On the volume per atom, net spin moment per atom and density of crystals of space group P3m1

We calculated the volume per atom, net spin moment per atom and density of 9 crystals of space group P3m1 with PBE+D3(BJ), running the unnamed code, and the values are set out in the table below.

\begin{tabular}{lrrr}
\hline
crystal & volume per atom (Å³) & net moment per atom (μB) & density (g/cm³) \\
\hline
V2TeS3 & 18.14 & 0.25 & 4.967 \\
TaReSeS3 & 18.23 & 0.04 & 8.235 \\
VWSeS3 & 17.63 & 0.14 & 6.434 \\
TiPt3Se7S & 20.13 & 0.01 & 8.373 \\
Ta3VSeS7 & 18.10 & 0.07 & 6.860 \\
VPSe2S2 & 18.38 & 0.14 & 4.577 \\
VMoTe2SeS & 20.89 & 0.13 & 6.799 \\
Nb3VSe8 & 20.28 & 0.09 & 6.559 \\
NbVSe2S2 & 18.98 & 0.15 & 5.337 \\
\hline
\end{tabular}

Among the crystals of the table, TiPt3Se7S had the highest density, at 8.373 g/cm³, and VPSe2S2 the lowest, at 4.577 g/cm³. The density and the net spin moment per atom largely ran against each other: a higher density usually came with a smaller net spin moment per atom. This did not hold for NbVSe2S2 and VPSe2S2. The density of NbVSe2S2 was higher (5.337 g/cm³ against 4.577 g/cm³), while its net spin moment per atom was larger (0.15 μB against 0.14 μB).